Calculated minimum direct gap and density for crystals that contain nitrogen

Using SIESTA with AM05, we computed the minimum direct gap and density of 17 crystals that contain nitrogen. The results are listed in the table. The mean atomic mass followed from the formula and was therefore not one of the calculated results. It should be kept in mind that calculations of this kind cannot tell whether every one of these crystals can be made. Some have only been proposed on paper.

| crystal | structure | minimum direct gap (eV) | mean atomic mass (u) | density (g/cm³) |
|---|---|---|---|---|
| K2PNO6 | Pm | 2.994 | 21.9 | 2.1 |
| Na2PNO6 | Pm | 2.907 | 18.7 | 2.2 |
| CaCN2 | R-3m | 4.256 | 20.0 | 2.3 |
| KMgScN2 | P-4m2 | 2.522 | 27.3 | 2.4 |
| Si2N2O | Cmc2_1 | 5.300 | 20.0 | 2.8 |
| Si3N4 | P6_3/m | 4.255 | 20.0 | 3.1 |
| Si3N4 | I-43d | 4.045 | 20.0 | 3.4 |
| BN | wurtzite | 8.314 | 12.4 | 3.5 |
| ScN | P6_3/mmc | 1.054 | 29.5 | 3.7 |
| Zr3SiGe2N8 | Pm | 1.936 | 39.9 | 4.6 |
| YAlN2 | P4/mmm | 0.418 | 36.0 | 5.0 |
| Al2GaInN4 | P-4m2 | 1.836 | 36.8 | 5.1 |
| Y2AlGaN4 | I-4 | 2.710 | 41.3 | 5.3 |
| ScGaN2 | R-3m | 2.846 | 35.7 | 5.7 |
| Zr2SiGe3N8 | Cm | 0.908 | 38.6 | 5.7 |
| YGaN2 | R-3m | 1.842 | 46.7 | 6.5 |
| Hf3SiGe2N8 | Pm | 1.984 | 58.6 | 6.9 |

When the crystals were compared, those with a higher mean atomic mass mostly had a smaller minimum direct gap. An exception to this was Y2AlGaN4: its mean atomic mass (41.3 u) was higher than that of ScN (29.5 u), but its minimum direct gap (2.710 eV) was larger than that of ScN (1.054 eV). A second departure from the tendency appeared for Hf3SiGe2N8 against YAlN2. The higher mean atomic mass belonged to Hf3SiGe2N8 (58.6 u, compared with 36.0 u for YAlN2), but the minimum direct gap we calculated for Hf3SiGe2N8 (1.984 eV) is larger than that for YAlN2 (0.418 eV). At the top end, the minimum direct gap of BN was 8.314 eV. At the bottom end was YAlN2, with a minimum direct gap of 0.418 eV.